The table lists the bulk modulus, static permittivity, mean nearest-neighbour distance and electronic permittivity of 9 crystals that contain barium, calculated with PBE in Quantum ESPRESSO.

```
crystal,structure,bulk modulus (GPa),static relative permittivity,mean nearest-neighbour distance (Å),electronic relative permittivity
BaI2,fluorite,19.1,9.38,3.617,3.765
BaTe,rock salt,28.6,13.16,3.535,5.950
BaBr2,fluorite,24.4,8.63,3.367,3.231
Cs8BaPbBr12,R-3,9.7,8.61,3.347,2.808
BaSe,rock salt,36.0,14.13,3.333,5.248
BaS,rock salt,41.9,15.09,3.219,4.757
BaSrCl2F2,Imma,42.0,11.88,2.768,2.886
BaSrF4,P4/mmm,58.4,8.59,2.594,2.282
BaSr3F8,Pm-3m,61.2,8.28,2.567,2.251
```

BaSr3F8 shows the highest bulk modulus in the table (61.2 GPa). The lowest bulk modulus belongs to Cs8BaPbBr12 (9.7 GPa). The bulk modulus mostly decreases as the mean nearest-neighbour distance increases, with some exceptions. BaTe is an exception to this: its mean nearest-neighbour distance is larger than that of Cs8BaPbBr12 (3.535 Å against 3.347 Å), yet its bulk modulus is higher (28.6 GPa against 9.7 GPa). A mean bulk modulus of 53.9 GPa is found for the 3 crystals that contain fluorine. The other crystals average 26.6 GPa. For Cs8BaPbBr12 and BaSe, the mean nearest-neighbour distance hardly differs (3.347 Å against 3.333 Å), whereas the bulk modulus differs markedly (9.7 GPa against 36.0 GPa). Replacing one element by the next heavier one in its group lowers the bulk modulus at every step: BaS 41.9 GPa, BaSe 36.0 GPa, BaTe 28.6 GPa.